Calculations with LDA in CP2K give the mean nearest-neighbour distance, formation energy and density of 12 crystals of 5 elements, collected in the table. Unlike the other columns, the mean atomic mass comes directly from the formula, not from the calculations.

```
crystal        structure  mean nearest-neighbour distance (Å)  mean atomic mass (u)  formation energy (eV/atom)  density (g/cm³)
AlGaIn2As2P2        Pmm2                                2.433                    67                       -0.32            4.756
CsRbAgBiBr6         P4mm                                2.934                   101                       -1.33            4.887
CaMgAlAgS4           I-4                                2.357                    41                       -1.29            2.976
AlGaInBiSb4          I-4                                2.718                   113                        0.04            5.754
BiSbAsPO8             Pm                                1.702                    47                       -1.69            5.762
ScInSiGeO7            P1                                1.739                    34                       -2.69            4.742
AlGa3InAs3P2          Cm                                2.393                    64                       -0.36            4.772
Y3AlGa3InN8           Pm                                1.997                    46                       -1.11            5.495
Al2Ga2AsPN2           P2                                2.066                    41                       -0.57            4.466
MgZn3Si2Ge2N8         P1                                1.829                    33                       -0.95            5.228
FeCoSb2PS             Pm                                2.310                    70                       -0.35            7.271
Ge2Sn2TeSe3S4       P3m1                                2.575                    73                       -0.25            5.525
```

A higher mean atomic mass mostly goes with a larger mean nearest-neighbour distance. BiSbAsPO8 departs from this trend: its mean atomic mass of 47 u exceeds the 41 u of CaMgAlAgS4, yet its mean nearest-neighbour distance of 1.702 Å is smaller than the 2.357 Å of CaMgAlAgS4. A further exception is FeCoSb2PS: its mean atomic mass is higher than that of AlGa3InAs3P2 (70 u against 64 u), yet its mean nearest-neighbour distance is smaller (2.310 Å against 2.393 Å). CsRbAgBiBr6 has the largest mean nearest-neighbour distance in the table at 2.934 Å, while BiSbAsPO8 has the smallest at 1.702 Å. Whether each of these crystals can actually be made is not addressed by such calculations. Some are known only as hypothetical structures.